The maximum shift of a host atom and outward shift of the neighbours of 12 point defects in crystals that contain germanium, calculated at the PET-OMAD-S level with UPET, are listed in the table.

```
crystal     crystal structure                                                                        defect  max. shift of a host atom (Å)  mean outward shift of neighbours (Å)
SiGe5                    P3m1                                           Ge-on-Si antisite, cell of 24 atoms                          0.044                                  0.04
Si3Ge5Sn2                 R3m                            Si-on-Sn antisite (next to 4 Ge), cell of 30 atoms                          0.184                                 −0.18
Ge3C                     P3m1                                    Ge vacancy (site 4 of 6), cell of 31 atoms                          0.499                                 −0.44
ZnCu2GeTe4              I-42m  Te-on-Cu antisite, −0.5% biaxial strain in the (001) plane, cell of 32 atoms                          1.566                                  0.27
Si5GeSnC5                P3m1                                    Si vacancy (site 2 of 5), cell of 35 atoms                          0.551                                  0.47
SiGe                    P-6m2                   Si-on-Ge antisite (next to 3 Ge and 1 Si), cell of 32 atoms                          0.042                                 −0.03
Ge2Sn                    P3m1                                    Sn vacancy (site 2 of 2), cell of 23 atoms                          2.277                                 −0.74
Ru4Si3Ge                   R3                    Ru vacancy (next to 2 Ge, 6 Ru and 5 Si), cell of 31 atoms                          0.221                                 −0.06
Ge2SeS                      –                    Ge vacancy (next to 1 S and 2 Se), sheet, cell of 31 atoms                          0.222                                  0.07
Si5Ge2C                   I-4                             Ge-on-Si antisite (next to 1 C), cell of 32 atoms                          0.059                                  0.05
GePbS3                      –                                           Pb vacancy, sheet, cell of 19 atoms                          1.008                                 −0.02
Ge3TeSeS                 P3m1                                            S-on-Te antisite, cell of 24 atoms                          0.179                                 −0.08
```

For the crystals considered here, maximum shift of a host atom and outward shift of the neighbours vary largely independently of each other. With 0.47 Å, the outward shift of the neighbours of the Si vacancy in Si5GeSnC5 is the largest in the set. The smallest outward shift of the neighbours, −0.74 Å, is calculated for the Sn vacancy in Ge2Sn.